## Crystals that contain sodium and their computed formation energy, band gap, volume per atom and density

For 11 crystals that contain sodium, we calculated formation energy, band gap, volume per atom and density with PBEsol as implemented in Quantum ESPRESSO, and the results are collected below.

| crystal | structure | formation energy (eV/atom) | band gap (eV) | volume per atom (Å³) | density (g/cm³) |
|---|---|---|---|---|---|
| NaCuHgTe2 | P-4m2 | -0.137 | 0.0 | 27.80 | 6.478 |
| NaFeAs | P4/nmm | -0.273 | 0.0 | 17.15 | 4.964 |
| NaMoO3 | R-3c | -2.113 | 0.0 | 11.42 | 4.855 |
| NaAgI2O6 | Pc | -0.659 | 2.1 | 16.52 | 4.833 |
| NaTaS3 | R3c | -0.964 | 0.8 | 20.71 | 4.813 |
| Na2MgPb | P6_3/mmc | -0.155 | 0.0 | 28.33 | 4.066 |
| K3NaTeSO8 | P3m1 | -1.632 | 2.6 | 16.07 | 3.159 |
| NaMgF3 | Pnma | -3.238 | 6.9 | 11.34 | 3.054 |
| NaLi3TiSe4 | P-43m | -1.159 | 2.2 | 25.48 | 2.951 |
| Na12Zn2SeS7 | P3m1 | -1.048 | 2.0 | 21.50 | 2.492 |
| NaBCl4 | Cmcm | -1.288 | 5.4 | 24.27 | 2.002 |

The formation energy and the volume per atom move in the same direction for most of these crystals, with a higher formation energy generally meaning a larger volume per atom. The tendency does not hold for NaFeAs and NaLi3TiSe4. The formation energy is -0.273 eV/atom for NaFeAs and -1.159 eV/atom for NaLi3TiSe4, while the volume per atom is 17.15 Å³ and 25.48 Å³ respectively, so the volume per atom of NaFeAs is smaller. The same thing happens with NaAgI2O6 and NaBCl4. Here NaAgI2O6 has the higher formation energy, -0.659 eV/atom against -1.288 eV/atom, yet its volume per atom is smaller: 16.52 Å³ for NaAgI2O6 and 24.27 Å³ for NaBCl4. Of all entries, Na2MgPb has the largest volume per atom, at 28.33 Å³, and NaMgF3 the smallest, at 11.34 Å³.